This table covers 12 crystals of space group P3. Their formation energy and mean nearest-neighbour distance were calculated with MACE-MPA-0+D3(BJ) using MACE. Mean atomic masses in the table come directly from the formulas, not from the calculations.

```
crystal        mean atomic mass (u)  formation energy (eV/atom)  mean nearest-neighbour distance (Å)
GaSbI3Cl3                     84.82                     -0.9349                               2.5823
SbAsI3Cl3                     85.47                     -0.7814                               2.5749
Na4TeSeO6                     32.88                     -1.6454                               2.0022
GeSn3O8                       46.40                     -1.5227                               1.8638
Ba2SrSi6N2O12                 32.64                     -2.9052                               1.7779
SiGeSn2O8                     38.84                     -1.9034                               1.7297
BaNa2MgPNO8                   27.18                     -2.1064                               1.7288
Si2GeSnO8                     31.29                     -2.2847                               1.6880
Si3GeO8                       23.74                     -2.6705                               1.6306
Si2SnCO8                      26.24                     -2.1176                               1.5500
TiSi2CO8                      20.34                     -2.4963                               1.5387
Si2GeCO8                      22.40                     -2.1377                               1.5330
```

A larger mean nearest-neighbour distance goes, on the whole, with a higher mean atomic mass. Against the trend, GaSbI3Cl3 combines a larger mean nearest-neighbour distance than SbAsI3Cl3 (2.5823 Å versus 2.5749 Å) with a lower mean atomic mass (84.82 u versus 85.47 u).